Below are density, volume per atom and band gap of 14 crystals of space group P3. None of the values is measured. They were computed in GPAW with PBEsol. Mean atomic mass is derived from the formula. It is not an output of the calculations. PBEsol band gaps usually come out smaller than measured ones.

```
crystal       mean atomic mass (u)  density (g/cm³)  volume per atom (Å³)  band gap (eV)
Hf4Ta5VSi6                     115           11.679                 16.33            0.0
Hf4TiTa5Si6                    115           11.509                 16.55            0.0
ZrHf4Ta5Si6                    117           11.494                 16.96            0.0
Ti3Ir3SiGe2                     99           11.105                 14.85            0.0
Cr3Ag2TeSeS5                    62            6.016                 16.99            0.0
Zn2Cd2TeSe2S                    84            5.478                 25.51            0.9
Si3Ge3N8                        30            4.243                 11.58            3.2
KNaTeO3                         40            3.811                 17.26            3.5
WSi2GeO8                        37            3.378                 18.05            0.0
SiSn3O8                         43            3.318                 21.36            2.3
SiGeSn2O8                       39            3.254                 19.82            2.7
TiSi2SnO8                       29            2.508                 19.35            3.6
Na2PO8F                         19            1.708                 18.14            0.0
Na2PIO8                         28            1.584                 28.99            0.0
```

For volume per atom, Na2PIO8 leads with 28.99 Å³. Si3Ge3N8 comes last with 11.58 Å³. The trend is negative. A larger volume per atom usually comes with a lower density. Compare ZrHf4Ta5Si6 with Si3Ge3N8. The volume per atom of ZrHf4Ta5Si6 is larger, at 16.96 Å³ against 11.58 Å³. The density of ZrHf4Ta5Si6 is higher, at 11.494 g/cm³ against 4.243 g/cm³. This breaks the trend. The atoms of ZrHf4Ta5Si6 take up more room than those of Si3Ge3N8. Yet ZrHf4Ta5Si6 is the denser crystal. Its mean atomic mass is 117 u, against 30 u. Density is mass over volume per atom. The heavier atoms outweigh the extra volume. Split the table by whether the crystals contain silicon. The 9 that do average 17.21 Å³ in volume per atom. The rest average 21.38 Å³. Compare ZrHf4Ta5Si6 and Cr3Ag2TeSeS5. Their volumes per atom are 16.96 Å³ and 16.99 Å³, nearly equal. Their densities are 11.494 g/cm³ and 6.016 g/cm³, clearly apart.